Here 15 point defects in crystals that contain arsenic appear with their distance to the site's neighbours and maximum gap near the Fermi level, each computed with PBEsol using GPAW.

| crystal | crystal structure | defect | mean distance to neighbours (Å) | max. gap near the Fermi level (eV) |
|---|---|---|---|---|
| Al5As3P2 | I-4m2 | Ge-doped, cell of 30 atoms | 2.4950 | 1.26 |
| Na3AsSe3 | R3c | Sn-doped, cell of 28 atoms | 2.6155 | 1.22 |
| Al3InAs4 | Cm | 8.33% Zn | 2.4531 | 1.14 |
| Al3As2P | P3m1 | Ge-doped, +1.2% biaxial strain in the (0001) plane, cell of 24 atoms | 2.4737 | 1.04 |
| Al5InAs6 | Cm | Si-doped, cell of 24 atoms | 2.4261 | 0.73 |
| Al3Ga2InAs6 | P3m1 | 16.7% C | 2.2364 | 0.60 |
| As2Se3 | – | 8.33% I, sheet | 2.8047 | 0.51 |
| AlInAs2 | P-4m2 | 25% Cd, +2.4% biaxial strain in the (001) plane | 2.6084 | 0.50 |
| AlGa5As6 | P3m1 | In-doped, cell of 48 atoms | 2.5789 | 0.44 |
| Al3Ga4As7 | R3m | Hg-doped, cell of 42 atoms | 2.5862 | 0.43 |
| Al2In3As4P | R3m | Cd-doped, cell of 30 atoms | 2.6134 | 0.42 |
| Al2Ga2InAs5 | R3m | 6.67% Ge | 2.4551 | 0.30 |
| Ga6SbAs5 | P31m | Be-doped, cell of 36 atoms | 2.2963 | 0.29 |
| Ga5BAs6 | Pmm2 | Se-doped, cell of 24 atoms | 2.5430 | 0.28 |
| SrGa2As2 | P2/m | 6.25% Zn | 2.4758 | 0.21 |

SrGa2As2 with 6.25% Zn shows the smallest maximum gap near the Fermi level, 0.21 eV, and Ge-doped Al5As3P2 the largest, 1.26 eV. The table reveals no clear link between the maximum gap near the Fermi level and the distance to the site's neighbours. Of the crystals, 7 contain gallium. Their mean maximum gap near the Fermi level is 0.36 eV, compared with 0.85 eV for the rest.